Computed band gap, effective hole mass and effective electron mass for a set of crystals that contain zinc

For 15 crystals that contain zinc, the band gap, effective hole mass and effective electron mass were calculated with LDA in Quantum ESPRESSO 7.5. The values are given below. Prior to these calculations, all structures had been relaxed with PBEsol. The column of mean atomic mass was obtained from the formula alone.

```
crystal	structure	mean atomic mass (u)	band gap (eV)	hole mass (mₑ)	electron mass (mₑ)
ZnCO3	R-3c	25.1	3.6	1.647	0.678
Zn6BeHgS8	P3m1	53.6	1.1	0.713	0.192
ZnSiN2	R3m	30.4	0.8	0.621	0.243
CaZn2Cd3S6	P3m1	58.4	1.2	0.534	0.157
MgZn6HgS8	P3m1	54.6	1.0	0.494	0.167
ZnS	wurtzite	48.7	2.0	0.419	0.164
MgZn2Cd3S6	P3m1	57.1	1.2	0.409	0.147
Zn6CdHgS8	P3m1	60.1	0.7	0.407	0.138
Zn4SeS3	Pm	54.6	1.6	0.351	0.145
ZnCd3S4	P-43m	66.4	1.0	0.277	0.112
Zn2AlInP2S2	R3m	49.8	0.8	0.277	0.144
Mg2ZnCd3Te6	P31m	101.4	1.1	0.248	0.092
ZnCd2SeS2	P3m1	72.2	0.5	0.238	0.083
MgZn2Cd3Te6	P31m	104.8	0.9	0.210	0.080
Zn4Te3Se	Pm	90.4	0.7	0.193	0.084
```

Where the effective hole mass is larger, the effective electron mass is mostly larger too. An exception is Zn6BeHgS8: its effective hole mass is larger than that of ZnSiN2 (0.713 mₑ against 0.621 mₑ), yet its effective electron mass is smaller (0.192 mₑ against 0.243 mₑ). The largest effective electron mass in the table is found for ZnCO3 (0.678 mₑ), the smallest for MgZn2Cd3Te6 (0.080 mₑ).

It is not shown by these calculations that all of the crystals can be made. Some exist only on paper.